This table gathers calculated density, density of states near the Fermi level and basal-plane Drude plasma energy for 10 crystals of space group P3m1. The calculations were done in VASP 6.6.1 with PBE. The volumes from PBE usually come out slightly larger than measured ones, so the corresponding densities are slightly too low.

| crystal | density (g/cm³) | DOS within 0.2 eV of the Fermi level (states/eV per atom) | basal-plane Drude plasma energy (eV) |
|---|---|---|---|
| TaWGe | 13.78 | 0.6 | 4.4 |
| NiPtGe | 12.33 | 0.5 | 5.2 |
| Ta2NbCN2 | 12.30 | 0.4 | 4.6 |
| Hf2AlCu | 9.94 | 0.6 | 3.8 |
| HfTi2CN2 | 8.23 | 0.4 | 5.8 |
| NiCuSn3 | 7.65 | 0.5 | 6.8 |
| Al3NiAg | 5.20 | 0.2 | 5.7 |
| Al3CoCu | 4.74 | 0.3 | 5.0 |
| Al3AsN2 | 3.66 | 0.2 | 4.4 |
| Al3PN2 | 2.87 | 0.1 | 2.5 |

Sorting by density leaves the basal-plane Drude plasma energy without a clear pattern. If we split the table, the 3 crystals that contain nickel come to a mean basal-plane Drude plasma energy of 5.9 eV, compared with 4.4 eV for the others.